Surface energy, ionisation energy and electron affinity for a set of films that contain sulfur

The surface energy, ionisation energy and electron affinity given below were computed for 8 films that contain sulfur at the PBEsol level, with GPAW 26.7.0 with local orbitals used for all runs.

| crystal | crystal structure | film | surface energy (J/m²) | ionisation energy (eV) | electron affinity (eV) |
|---|---|---|---|---|---|
| Pb6Te3Se2S(010) | C2/m | 13.2 Å | 0.4 | 4.570 | 3.8 |
| TiCu4S4(001) | I-42m | 20.9 Å | 0.4 | 5.633 | 4.7 |
| CuInS2(110) | I-42d | 7.8 Å | 0.6 | 5.000 | 4.3 |
| MgCdS2(110) | P4/mmm | 8.0 Å | 0.5 | 4.860 | 4.8 |
| GeS(11-20) | R3m | 5.6 Å | 0.6 | 4.672 | 4.0 |
| Pb6SeS5(10-10) | P-3m1 | 7.3 Å | 0.6 | 4.972 | 4.1 |
| In2TeS(100) | Pmn2_1 | 8.4 Å | 0.4 | 5.230 | 4.3 |
| Sn2SeS(11-20) | R-3m | 8.3 Å | 0.4 | 4.447 | 3.7 |

- The largest electron affinity in the table is found for MgCdS2(110) (4.8 eV), and the smallest electron affinity for Sn2SeS(11-20) (3.7 eV).
- A higher ionisation energy mostly goes together with a larger electron affinity in this table.
- A counterexample is given by In2TeS(100) and MgCdS2(110). Although In2TeS(100) has the higher ionisation energy (5.230 eV against 4.860 eV), a smaller electron affinity is obtained for it (4.3 eV against 4.8 eV).
- When only the 3 crystals that contain selenium are considered, the mean electron affinity is 3.9 eV. The rest average 4.4 eV.